### Crystals of space group C222_1 that contain phosphorus: lattice parameter a and band gap

The following table reports calculated lattice parameter a and band gap for 9 crystals of space group C222_1 that contain phosphorus. The calculations were made with PBEsol, and VASP 6.6.1 was used throughout. The values of mean atomic mass are taken from the formula of each crystal and were not calculated.

```
crystal,mean atomic mass (u),a (Å),band gap (eV)
In3As2P,87.55,6.02,0.0
Al3SbAsP,51.43,5.77,1.0
Ga2InP3,57.86,5.59,1.2
AlGa2AsP2,50.55,5.52,1.3
Al3AsP2,36.30,5.54,1.4
AlGaInP3,50.74,5.58,1.5
Al2GaP3,36.10,5.46,1.5
LaP3O9,28.91,8.64,5.1
AlPO4,20.33,7.19,5.5
```

For the crystals listed, knowledge of the band gap gives little indication of the lattice parameter a. At the upper end of the range in lattice parameter a stands LaP3O9, with 8.64 Å. At the lower end stands Al2GaP3, with 5.46 Å. Of the crystals listed, 4 contain gallium. Their mean lattice parameter a is 5.54 Å, compared with 6.63 Å for the others.